This table contains 10 crystals of space group R-3. For each, the effective hole mass and band gap were calculated with mBJ in VASP 6.6.1. Structural relaxation was done in advance, with PBEsol.

\begin{tabular}{lrr}
\hline
crystal & hole mass (mₑ) & band gap (eV) \\
\hline
MgSiS3 & 0.81 & 2.5 \\
Li8HfO6 & 1.84 & 7.2 \\
Li8ZrO6 & 1.94 & 6.1 \\
ZnCdC2O6 & 1.98 & 5.8 \\
SiSn3O8 & 2.45 & 2.6 \\
ScGaBi2O6 & 2.62 & 3.6 \\
Li8CeO6 & 2.68 & 2.6 \\
LiBiO3 & 2.92 & 2.4 \\
TeSO6 & 3.23 & 2.5 \\
Na2NbBiO6 & 4.28 & 1.8 \\
\hline
\end{tabular}

Crystals with a larger band gap tend to have a smaller effective hole mass. The tendency does not hold for ScGaBi2O6 compared with MgSiS3. Although the band gap of ScGaBi2O6 is larger, at 3.6 eV against 2.5 eV, its effective hole mass of 2.62 mₑ is larger than the 0.81 mₑ of MgSiS3. The band gap ranges from 1.8 eV for Na2NbBiO6 to 7.2 eV for Li8HfO6.